Using SevenNet, I obtained the elastic constant C13 and Poisson's ratio of 10 crystals that contain rhodium at the SevenNet-0 level. These calculated values are listed in the table.

```
crystal            C13 (GPa)  Poisson's ratio
Co2Rh (CdI2 type)        142           0.3562
Al3NiRhIr (P3m1)         155           0.4387
LiLuRhSb (F-43m)         110           0.4137
CoNiRh (P3m1)            151           0.3637
TaRh6Mo (P-6m2)          204           0.3924
RhIr2Mo (P3m1)           229           0.4074
Co3Rh3WMo (P-4m2)        202           0.4071
RhTe (NiAs type)          99           0.4089
Al2NiRh (P4/mmm)         162           0.4089
CuRh (WC type)           128           0.3696
```

In this set, the Poisson's ratio is highest for Al3NiRhIr and lowest for Co2Rh, at 0.4387 and 0.3562 respectively. In this table I find no clear relation between the Poisson's ratio and the elastic constant C13. Although the Poisson's ratio is almost equal for RhIr2Mo (0.4074) and Al2NiRh (0.4089), the elastic constant C13 is 229 GPa for the former and 162 GPa for the latter.